Table of band gaps for crystals that contain oxygen

This table gives calculated values of the band gaps for 10 crystals that contain oxygen, obtained with HSE06@PBE in GPAW 26.7.0. All calculations used structures previously relaxed with PBE+D3(BJ). The mean atomic mass follows from the formula of each crystal and therefore does not depend on the calculations.

```json
[
  {"crystal": "LaIO", "structure": "P4/nmm", "band gap (eV)": 5.05, "mean atomic mass (u)": 93.94},
  {"crystal": "Na2Tl2Br2O", "structure": "I4/mmm", "band gap (eV)": 1.46, "mean atomic mass (u)": 90.08},
  {"crystal": "BiClO", "structure": "P4/nmm", "band gap (eV)": 3.63, "mean atomic mass (u)": 86.81},
  {"crystal": "LaBiS2O", "structure": "P4/nmm", "band gap (eV)": 1.27, "mean atomic mass (u)": 85.60},
  {"crystal": "Cs2Na2Br2O", "structure": "I4/mmm", "band gap (eV)": 2.39, "mean atomic mass (u)": 69.66},
  {"crystal": "In2BrClO2", "structure": "Pmm2", "band gap (eV)": 3.15, "mean atomic mass (u)": 62.83},
  {"crystal": "ZnSn2O3", "structure": "P2_1/m", "band gap (eV)": 1.26, "mean atomic mass (u)": 58.47},
  {"crystal": "SI2O6", "structure": "C2/c", "band gap (eV)": 2.99, "mean atomic mass (u)": 42.43},
  {"crystal": "ZnO", "structure": "wurtzite", "band gap (eV)": 2.51, "mean atomic mass (u)": 40.69},
  {"crystal": "YAlO3", "structure": "R3m", "band gap (eV)": 3.55, "mean atomic mass (u)": 32.78}
]
```

No crystal in the table exceeds the band gap of LaIO, which is 5.05 eV, and none falls below that of ZnSn2O3, which is 1.26 eV. Sorted by mean atomic mass, the crystals show no systematic order in band gap.